The following table gives calculated values for 9 crystals that contain antimony. The Young's modulus, formation energy and longitudinal speed of sound were computed with PET-OMAD-S, and all runs were performed with UPET 0.3.1.

```
crystal       structure  Young's modulus (GPa)  formation energy (eV/atom)  longitudinal speed of sound (km/s)
Ga4Bi2SbP         I-42m                     63                       −0.06                                3.58
AlIn6Sb7          I-4m2                     56                       −0.08                                3.66
GaIn3Sb2AsP        Pmm2                     60                       −0.12                                3.85
TaNbSb2            Imm2                    170                       −0.13                                4.69
Al2In2Sb3As        Fmm2                     63                       −0.13                                4.05
Sb4Te3Se3          C2/m                     42                       −0.18                                2.93
TaNb3Sb4           Pmm2                    165                       −0.18                                4.83
Al2In2SbAs2P       Amm2                     72                       −0.23                                4.53
Ta5SbAs3             Cm                    173                       −0.47                                4.14
```

On the whole, longitudinal speed of sound and Young's modulus move in the same direction across the table, although individual crystals depart from this. The comparison of TaNb3Sb4 with Ta5SbAs3 runs against this tendency. Although the longitudinal speed of sound of TaNb3Sb4 is higher, at 4.83 km/s compared with 4.14 km/s, its Young's modulus of 165 GPa is lower than the 173 GPa of Ta5SbAs3. The longitudinal speed of sound ranges from 2.93 km/s for Sb4Te3Se3 to 4.83 km/s for TaNb3Sb4.